Distance to the site's neighbours, change in volume per atom and density of states near the Fermi level of point defects in crystals that contain platinum

The distance to the site's neighbours, change in volume per atom and density of states near the Fermi level given here for 13 point defects in crystals that contain platinum are calculated values, obtained with r2SCAN in VASP.

```
crystal,crystal structure,defect,mean distance to neighbours (Å),change in volume (%),DOS within 0.4 eV of the Fermi level (states/eV per atom)
Ti2PtIrSi4,Pm,25% Sc,2.696,2.5,0.44
ThPt2,cubic Laves,"La-doped, cell of 24 atoms",3.275,0.0,0.68
MnPt5P,P4/mmm,"Au-doped, cell of 28 atoms",2.581,0.7,0.36
In7Pt3,Im-3m,"Cd-doped, cell of 40 atoms",2.836,-0.1,0.25
PdPtSi2,Pmc2_1,25% Zn,2.655,0.2,0.27
CoNi2PtSi4,Pm,12.5% Ga,2.521,1.2,0.28
Al3Pt2,P-3m1,"In-doped, cell of 45 atoms",2.684,1.2,0.18
Pt,fcc,6.25% Ni,2.744,-1.7,1.53
AlPt3,Cu3Au type,"Pb-doped, cell of 32 atoms",2.859,2.2,0.56
PtSn2,fluorite,"Au-doped, cell of 24 atoms",2.873,1.4,0.35
PdPtSi,half-Heusler,"Au-doped, cell of 24 atoms",2.524,1.0,0.40
Ga3Pt2,P-3m1,11.1% Cd,2.756,2.5,0.23
PtTe2,CdI2 type,"Bi-doped, cell of 27 atoms",2.803,0.7,0.33
```

The density of states near the Fermi level ranges from 0.18 states/eV per atom for In-doped Al3Pt2 to 1.53 states/eV per atom for Pt with 6.25% Ni. No clear relation between the density of states near the Fermi level and the distance to the site's neighbours is apparent in this table.